For 6 films with (11-20) faces I computed the band gap and electron affinity with PW91 in Quantum ESPRESSO, and the results are collected in the table below. These calculations start from structures that had already been relaxed with PBE.

| crystal | crystal structure | film | band gap (eV) | electron affinity (eV) |
|---|---|---|---|---|
| CsKBr2(11-20) | R-3m | 9.9 Å | 3.8 | 1.73 |
| Si5Ge(11-20) | P3m1 | 7.8 Å, H-capped | 1.3 | 3.53 |
| NaBiTeSe(11-20) | R3m | 8.7 Å | 1.4 | 3.56 |
| Mg2AsI(11-20) | R3m | 11.2 Å | 1.2 | 3.74 |
| Cd2AsCl(11-20) | P3m1 | 9.0 Å | 0.8 | 4.42 |
| In2PN(11-20) | P3m1 | 7.8 Å | 0.6 | 4.66 |

As a rough rule in this table, the band gap is smaller for crystals whose electron affinity is larger, although not every pair follows it. The trend breaks for NaBiTeSe(11-20) relative to Si5Ge(11-20), where a larger electron affinity (3.56 eV rather than 3.53 eV) comes with a band gap that is larger, namely 1.4 eV rather than 1.3 eV.